Here we look at 13 crystals that contain aluminium. Their minimum direct gaps were calculated in GPAW 26.7.0 with HSE06@PBE, and the table below shows the results. The structures entering these calculations come from an earlier relaxation with r2SCAN. Only the mean atomic mass stands apart here, as it is obtained from the formula and not from the calculations.

| crystal | structure | minimum direct gap (eV) | mean atomic mass (u) |
|---|---|---|---|
| Al2InSb3 | P3m1 | 1.3 | 89.0 |
| AlIn3AsP3 | Cm | 1.6 | 67.4 |
| Al2Ga2As3P | P-4m2 | 1.9 | 56.1 |
| AlInP2 | R3m | 2.3 | 50.9 |
| AlInP2 | I-42d | 2.3 | 50.9 |
| Hf2Al2O7 | C2/m | 5.4 | 47.5 |
| AlGa4InN6 | P3m1 | 2.0 | 42.1 |
| AlIn2BN4 | Cm | 1.8 | 40.4 |
| Al3In2BN6 | Cm | 2.7 | 33.8 |
| ZnAl2GeN4 | Pm | 3.1 | 31.0 |
| Al2InBN4 | Cm | 3.3 | 29.5 |
| YAl3O6 | R3 | 6.9 | 26.6 |
| Al2GaB3N6 | P31m | 5.5 | 20.0 |

As a rule, though not without exceptions, the crystals whose minimum direct gap is larger are those whose mean atomic mass is lower. Not every pair follows the trend. Compare AlInP2 (R3m) and AlIn2BN4: the minimum direct gap is 2.3 eV for AlInP2 (R3m) and 1.8 eV for AlIn2BN4, while the mean atomic mass is 50.9 u and 40.4 u, so here the mean atomic mass is higher for the crystal whose minimum direct gap is larger. The 8 crystals that contain indium have a mean minimum direct gap of 2.2 eV, while the others average 4.6 eV.